Listed below are 11 films that contain gallium with their mean nearest-neighbour distance and minimum direct gap, all calculated in VASP with LDA.

```
crystal,crystal structure,film,mean nearest-neighbour distance (Å),minimum direct gap (eV)
AlGaO3(001),C2/m,5.5 Å,1.8938,2.397
InGaZnO4(11-20),R3m,6.6 Å,1.9179,1.779
La2AlGaO6(11-20),R-3,8.1 Å,1.9602,3.314
AlGaPN(11-20),P3m1,3.5 Å,1.9636,2.431
GaInO3(0001),R-3,4.7 Å,1.9747,1.397
AlGa4P5(11-20),R3m,5.7 Å,2.3193,0.446
AlGa4As3P2(11-20),R3m,7.8 Å,2.3653,1.403
GaInAsP(11-20),R3m,6.1 Å,2.4130,0.483
Al3GaSbAs3(010),Cm,8.1 Å,2.4477,1.225
AlGaSbAs(11-20),R3m,8.3 Å,2.4731,1.055
GaTlSe2(100),I4/mcm,3.9 Å,2.6043,0.890
```

The minimum direct gap mostly falls as the mean nearest-neighbour distance rises across the table. Al3GaSbAs3(010) runs against this: its mean nearest-neighbour distance is larger than that of AlGa4P5(11-20) (2.4477 Å against 2.3193 Å), yet its minimum direct gap is larger (1.225 eV against 0.446 eV).

With almost equal mean nearest-neighbour distance, 1.9602 Å for La2AlGaO6(11-20) and 1.9747 Å for GaInO3(0001), the two differ clearly in minimum direct gap: 3.314 eV against 1.397 eV. GaTlSe2(100) has the largest mean nearest-neighbour distance in the table (2.6043 Å). The smallest belongs to AlGaO3(001) (1.8938 Å).